**Gap between filled and empty levels, distance to the site's neighbours and change in volume per atom of tin-doped crystals**

What follows is a table of gap between filled and empty levels, distance to the site's neighbours and change in volume per atom for 10 tin-doped crystals, computed with r2SCAN in VASP 6.6.1.

```
crystal     crystal structure                                                               defect  gap between filled and empty levels (eV)  mean distance to neighbours (Å)  change in volume (%)
Mg2Al3GaO8                 Cm                                           Sn-doped, cell of 28 atoms                                      0.00                            2.254                  5.24
Sb3AsSe3                  R3m                                           Sn-doped, cell of 28 atoms                                      0.00                            2.634                 -1.08
Si6GeC5                  P31m                                           Sn-doped, cell of 36 atoms                                      1.76                            2.184                  2.24
MgZnO2                   P3m1                                           Sn-doped, cell of 36 atoms                                      1.48                            2.240                  2.93
Ba2ZrHfO6              P4/mmm                                           Sn-doped, cell of 40 atoms                                      3.88                            2.085                 -0.26
Al5InN6                  P31m                                           Sn-doped, cell of 36 atoms                                      0.00                            2.133                  3.08
AlInAsP                  Pmm2                                           Sn-doped, cell of 32 atoms                                      0.00                            2.653                  2.13
In4As3P                 P-42m  Sn-doped, +1.6% biaxial strain in the (001) plane, cell of 32 atoms                                      0.00                            2.773                  1.42
Si3Ge3N8                   P3                                           Sn-doped, cell of 28 atoms                                      3.61                            1.997                  2.52
MgSiAs2                 I-42d                                           Sn-doped, cell of 32 atoms                                      1.57                            2.594                  2.12
```

Mean gap between filled and empty levels: 0.00 eV for the 3 crystals that contain indium, 1.76 eV for all the others. Mostly, the crystals with a larger gap between filled and empty levels show a smaller distance to the site's neighbours. An exception shows up with Sn-doped MgSiAs2, whose gap between filled and empty levels of 1.57 eV is larger than that of Sn-doped Al5InN6 (0.00 eV). Its distance to the site's neighbours, 2.594 Å, is nonetheless larger than the 2.133 Å of Sn-doped Al5InN6.